For 11 crystals that contain selenium, I give the density, band gap and volume per atom below. These are calculated values, obtained with PW91 as implemented in VASP. Unlike the other columns, the mean atomic mass follows from the formula alone.

| crystal | structure | density (g/cm³) | band gap (eV) | volume per atom (Å³) | mean atomic mass (u) |
|---|---|---|---|---|---|
| Mg2SeS | P-4m2 | 2.67 | 2.757 | 24.859 | 39.9 |
| Mg2Zn2SeS3 | P3m1 | 3.28 | 1.858 | 22.436 | 44.3 |
| NaCrSe2 | R-3m | 4.59 | 0.750 | 21.044 | 58.2 |
| GaCuSeS | I2_12_12_1 | 4.86 | 0.352 | 20.848 | 61.1 |
| TiSe | CsCl type | 6.38 | 0.000 | 16.510 | 63.4 |
| HfSiSe4 | P-4m2 | 6.20 | 0.000 | 23.304 | 87.1 |
| MnHgSe2 | R3m | 6.12 | 0.000 | 28.035 | 103.4 |
| Zn4PtTe4Se | P4mm | 7.10 | 0.000 | 24.467 | 104.6 |
| CdPbSe2 | P4/mmm | 7.37 | 0.000 | 26.899 | 119.4 |
| SnPbSe2 | P4/mmm | 6.96 | 0.000 | 28.879 | 121.0 |
| Pb3TeSe2 | P-3m1 | 7.93 | 0.532 | 31.640 | 151.2 |

I find the highest density for Pb3TeSe2 (7.93 g/cm³) and the lowest for Mg2SeS (2.67 g/cm³). On the whole, the mean atomic mass follows the density: a higher density mostly comes with a higher mean atomic mass. Compare TiSe with MnHgSe2: TiSe has the higher density (6.38 g/cm³ versus 6.12 g/cm³), but a mean atomic mass (63.4 u) that is lower than that of MnHgSe2 (103.4 u). I find MnHgSe2 less dense than TiSe even though its atoms are heavier. They occupy more room (28.035 Å³ versus 16.510 Å³ per atom), and since density is mass per volume, that is what makes the difference. For the 3 entries that contain sulfur, the mean density comes to 3.60 g/cm³. For the others it is 6.58 g/cm³. Band gaps calculated with PW91 are usually smaller than measured ones. A calculation like this cannot tell me whether all of these crystals can be made. Some of them are known only on paper.